## The maximum shift of a host atom and outward shift of the neighbours of point defects in crystals that contain silicon, as calculated

The table lists maximum shift of a host atom and outward shift of the neighbours for 12 point defects in crystals that contain silicon. I calculated every value with PBE, running VASP.

```
crystal	crystal structure	defect	max. shift of a host atom (Å)	mean outward shift of neighbours (Å)
SnGeSiC	P-4m2	Si vacancy, cell of 31 atoms	1.9	0.09
CaSi2	P4_332	Ca-on-Si antisite, cell of 24 atoms	0.8	0.24
Si3Sn	P3m1	Sn vacancy, cell of 35 atoms	0.7	-0.52
Si4GePb	P3m1	Si vacancy (site 1 of 4), cell of 23 atoms	0.4	-0.28
SiSn	Imm2	Si vacancy, cell of 31 atoms	0.4	-0.28
Mg4SiGeO8	P3m1	Si-on-Mg antisite (site 1 of 2), cell of 28 atoms	0.3	0.12
BaSi2	Pnma	Si vacancy (site 3 of 3), cell of 23 atoms	0.2	-0.09
SiGeSn2	R3m	Sn-on-Si antisite, cell of 28 atoms	0.2	0.17
CoSi2	fluorite	Si-on-Co antisite, cell of 24 atoms	0.1	0.14
NiSi	P2_13	Si vacancy, cell of 31 atoms	0.1	0.07
ZrTi3Si8	Amm2	Zr-on-Ti antisite (site 1 of 2), cell of 36 atoms	0.1	0.05
Si4GeC3	P-43m	Si-on-Ge antisite, cell of 32 atoms	0.0	-0.02
```

In terms of maximum shift of a host atom, the range runs from 0.0 Å for the Si-on-Ge antisite in Si4GeC3 up to 1.9 Å for the Si vacancy in SnGeSiC. As far as this table goes, knowing the outward shift of the neighbours tells you little about the maximum shift of a host atom. The 4 crystals that contain tin have a mean maximum shift of a host atom of 0.8 Å, and the others one of 0.2 Å.